## Calculated mean nearest-neighbour distance and surface energy of films that contain magnesium

Using UPET and PET-OMat-S, we obtained the mean nearest-neighbour distance and surface energy of 15 films that contain magnesium, listed in the table that follows.

```
crystal            crystal structure    film  mean nearest-neighbour distance (Å)  surface energy (J/m²)
MgCdS2(11-20)                    R3m   4.1 Å                                 2.41                   0.38
Mg3BN3(110)                   P4/mmm  10.9 Å                                 1.76                   0.67
MgS(10-10)                    P6_3mc   3.5 Å                                 2.29                   0.72
LaMgAlAu(110)                  F-43m  12.7 Å                                 2.95                   0.70
MgZnHgTe3(11-20)                P3m1   9.0 Å                                 2.71                   0.18
BaMg2Ge2(100)                 I4/mmm   4.6 Å                                 2.74                   0.67
La2MgTiO6(11-20)                 R-3   5.6 Å                                 2.00                   0.83
MgZnO2(11-20)                    R3m   4.9 Å                                 1.91                   1.14
Mg3Cd2O5(010)                   Immm   6.7 Å                                 2.17                   0.61
MgZn2HgS4(11-20)                P3m1   3.9 Å                                 2.33                   0.26
MgPbSe2(11-20)                  R-3m   4.1 Å                                 2.65                   0.18
Mg2ZnAg(110)                 Heusler   9.4 Å                                 2.85                   0.69
MgAu(110)                  CsCl type  13.8 Å                                 2.83                   0.80
MgSnAs2(11-20)                   R3m   8.6 Å                                 2.59                   0.46
Mg3Hg2SeS4(11-20)                R3m   4.1 Å                                 2.43                   0.28
```

For MgZnHgTe3(11-20) and BaMg2Ge2(100) the mean nearest-neighbour distance is nearly the same, 2.71 Å and 2.74 Å, whereas the surface energy differs clearly: 0.18 J/m² for MgZnHgTe3(11-20) and 0.67 J/m² for BaMg2Ge2(100). In this table, the surface energy shows no clear dependence on the mean nearest-neighbour distance. Of the crystals listed, 3 contain mercury. Their surface energy averages 0.24 J/m², against 0.65 J/m² for the remaining ones.